# Calculated formation energy and mean nearest-neighbour distance of crystals that contain chromium

For 16 crystals that contain chromium, I ran PBE calculations in VASP and collected the formation energy and mean nearest-neighbour distance in the table below.

```
crystal    structure  formation energy (eV/atom)  mean nearest-neighbour distance (Å)
CrRe2          P-3m1                       0.187                               2.6518
TaCr2W2       I4/mmm                       0.062                               2.6500
Cr2GeC      P6_3/mmc                      -0.112                               2.1362
Cr5Te8         P-3m1                      -0.199                               2.7292
CrW2N3         P-6m2                      -0.239                               2.1452
Cr3Mo3Si2        R32                      -0.289                               2.4213
Cr2AsP        Pmn2_1                      -0.334                               2.3354
CrMoB4         P-6m2                      -0.422                               1.8984
CrMoB4          R-3m                      -0.425                               1.8981
CrMo7N8         P3m1                      -0.428                               2.1168
VCrCN            R3m                      -0.451                               2.0336
CrP             Pnma                      -0.556                               2.3043
CrNiO2          P3m1                      -0.953                               2.0586
CrAg6SiO8         R3                      -1.009                               1.8553
KLaCrO4         I4mm                      -2.376                               2.0957
CrAlO3           R3c                      -2.477                               1.8999
```

The formation energy ranges from -2.477 eV/atom for CrAlO3 up to 0.187 eV/atom for CrRe2. There is a tendency for the mean nearest-neighbour distance to be larger where the formation energy is higher.

An exception to this is CrMoB4 (R-3m) compared with KLaCrO4. Its formation energy is higher (-0.425 eV/atom against -2.376 eV/atom), and still its mean nearest-neighbour distance (1.8981 Å) is smaller than that of KLaCrO4 (2.0957 Å). For the 4 crystals that contain oxygen, the mean formation energy comes to -1.704 eV/atom, compared with -0.267 eV/atom for all other entries.